**Calculated mean nearest-neighbour distance, longitudinal speed of sound and density of states at the Fermi level for crystals with the fcc structure**

This brief covers 6 crystals with the fcc structure. For each, it gives mean nearest-neighbour distance, longitudinal speed of sound and density of states at the Fermi level. The values come from r2SCAN calculations run in VASP 6.6.1.

```
crystal  mean nearest-neighbour distance (Å)  longitudinal speed of sound (km/s)  DOS at the Fermi level (states/eV per atom)
Ni                                     2.459                                 6.3                                          1.2
Cu                                     2.531                                 5.1                                          0.3
Rh                                     2.690                                 6.4                                          1.2
Pt                                     2.788                                 4.0                                          1.9
Ag                                     2.903                                 3.7                                          0.3
Au                                     2.917                                 3.1                                          0.3
```

The largest mean nearest-neighbour distance belongs to Au, at 2.917 Å. The smallest belongs to Ni, at 2.459 Å. The trend is negative. A larger mean nearest-neighbour distance usually comes with a lower longitudinal speed of sound. Not every pair fits. For Rh, the mean nearest-neighbour distance is 2.690 Å, larger than the 2.459 Å of Ni. Its longitudinal speed of sound of 6.4 km/s is higher than the 6.3 km/s of Ni.